Mean nearest-neighbour distance and density of crystals that contain phosphorus

We calculated mean nearest-neighbour distance and density for 13 crystals that contain phosphorus with PET-MAD-S 1.6+D3(BJ), using UPET, and put the results in the table below. The mean atomic mass follows directly from the chemical formula, so no calculation was needed for it.

| crystal | mean nearest-neighbour distance (Å) | density (g/cm³) | mean atomic mass (u) |
|---|---|---|---|
| K2AgP (Cmcm) | 2.878 | 3.3 | 54.26 |
| SrPbPI (Pmm2) | 2.874 | 4.3 | 113.17 |
| AgBiPCl (R3m) | 2.729 | 6.9 | 95.82 |
| GaIn5Sb4P2 (Cm) | 2.613 | 5.5 | 99.40 |
| AlIn3Sb3P (Amm2) | 2.605 | 5.2 | 95.96 |
| AlGa2In3P6 (Cm) | 2.398 | 4.3 | 58.06 |
| AlGa6InAs4P4 (P1) | 2.385 | 4.7 | 61.48 |
| Ga4AsP3 (Amm2) | 2.358 | 4.5 | 55.84 |
| Al2GaP3 (P3m1) | 2.354 | 3.0 | 36.10 |
| AlGa2P3 (Imm2) | 2.350 | 3.6 | 43.23 |
| AlGa4P5 (R3m) | 2.348 | 3.8 | 46.07 |
| HfGaP2F (P-6m2) | 2.275 | 5.9 | 65.83 |
| AsP5 (Cm) | 2.242 | 3.1 | 38.30 |

Roughly speaking, crystals with a higher density tend to have a higher mean atomic mass too. It doesn't hold for HfGaP2F compared with SrPbPI. Its density is higher (5.9 g/cm³ against 4.3 g/cm³), yet its mean atomic mass, at 65.83 u, is lower than that of SrPbPI, at 113.17 u. Even though the atoms of SrPbPI are heavier, it is the less dense of the two, because they take up more room: 43.89 Å³ per atom against 18.50 Å³ for HfGaP2F. Compare AgBiPCl with GaIn5Sb4P2 as well: AgBiPCl has a higher density, 6.9 g/cm³ against 5.5 g/cm³, and still its mean atomic mass of 95.82 u is lower than the 99.40 u we get for GaIn5Sb4P2. Why is GaIn5Sb4P2 less dense than AgBiPCl when its atoms are heavier? Each atom in GaIn5Sb4P2 occupies 30.17 Å³, compared with 23.12 Å³ in AgBiPCl, and that extra room outweighs the extra mass.